The band gap, effective electron mass, formation energy and mean nearest-neighbour distance reported here for 10 crystals that contain tin are calculated values. I obtained them with RPBE, as implemented in SIESTA, and list them in the table.

| crystal | structure | band gap (eV) | electron mass (mₑ) | formation energy (eV/atom) | mean nearest-neighbour distance (Å) |
|---|---|---|---|---|---|
| Si6GeSnO16 | C2 | 3.6 | 1.2 | -2.2278 | 1.67 |
| HfSiSnO6 | P2 | 3.2 | 1.0 | -2.2906 | 1.79 |
| SnSiO4 | C222_1 | 2.7 | 0.6 | -1.7670 | 1.72 |
| ZrTiSn2O6 | Amm2 | 1.7 | 0.3 | -2.2724 | 2.02 |
| TiSi2SnO8 | Pmmm | 1.2 | 0.6 | -2.0251 | 1.88 |
| Cd3SnSe2S2 | P3m1 | 1.0 | 0.3 | -0.5658 | 2.68 |
| WSnO5 | Pm | 0.8 | 0.7 | -1.6775 | 1.93 |
| Hf2Sn3O10 | R-3m | 0.7 | 0.3 | -1.9826 | 2.22 |
| ZrSn3S8 | R-3m | 0.7 | 0.2 | -0.6963 | 2.62 |
| ZnCd3Sn2Se5S | P3m1 | 0.6 | 0.2 | -0.5008 | 2.72 |

I observe a general tendency for the mean nearest-neighbour distance to be smaller in crystals whose effective electron mass is larger, with some exceptions. An exception is WSnO5: its effective electron mass of 0.7 mₑ is larger than that of SnSiO4 (0.6 mₑ), but its mean nearest-neighbour distance is larger, 1.93 Å compared with 1.72 Å. Of the crystals in the table, ZnCd3Sn2Se5S has the largest mean nearest-neighbour distance, 2.72 Å, and Si6GeSnO16 has the smallest, 1.67 Å.